Comparison of crystals of two elements by density of states near the Fermi level and Fermi velocity

The 15 crystals of two elements in the table were treated with LDA+SOC in FLEUR MaX-R8.1, and their density of states near the Fermi level and Fermi velocity are given as calculated. The crystal structures had been relaxed beforehand with r2SCAN. The column of mean atomic mass is fixed by the composition and does not depend on the calculations.

\begin{tabular}{lrrrr}
\hline
crystal & structure & DOS within 0.2 eV of the Fermi level (states/eV per atom) & mean atomic mass (u) & mean Fermi velocity (×10⁵ m/s) \\
\hline
VS & NiAs type & 0.78 & 41.50 & 3.354 \\
NbS & NiAs type & 0.68 & 62.48 & 5.051 \\
NiS & NiAs type & 0.66 & 45.38 & 3.400 \\
TaS & NiAs type & 0.62 & 106.50 & 5.588 \\
WMo2 & CdI2 type & 0.58 & 125.25 & 7.262 \\
YPd3 & Cu3Au type & 0.55 & 102.04 & 4.128 \\
SbS & NiAs type & 0.47 & 76.91 & 7.951 \\
AlAg & CsCl type & 0.45 & 67.43 & 8.735 \\
ZrPd3 & Cu3Au type & 0.43 & 102.62 & 2.400 \\
PtB & P6\_3/mmc & 0.35 & 102.95 & 5.568 \\
InAg3 & Cu3Au type & 0.31 & 109.61 & 11.817 \\
Zn2Sn & antifluorite & 0.29 & 83.16 & 10.790 \\
TaSi2 & I4/mmm & 0.28 & 79.04 & 7.465 \\
Zn2Si & antifluorite & 0.23 & 52.95 & 10.238 \\
Zn2Ge & antifluorite & 0.22 & 67.80 & 10.285 \\
\hline
\end{tabular}

- Ordered by Fermi velocity, the crystals fall roughly into the reverse order of density of states near the Fermi level.
- Compared with ZrPd3, TaS has a higher Fermi velocity (5.588 ×10⁵ m/s against 2.400 ×10⁵ m/s) but a higher density of states near the Fermi level (0.62 states/eV per atom against 0.43 states/eV per atom), contrary to the trend.
- In the series VS 3.354 ×10⁵ m/s, NbS 5.051 ×10⁵ m/s, TaS 5.588 ×10⁵ m/s, where a single element descends one group of the periodic table, the Fermi velocity grows at each step.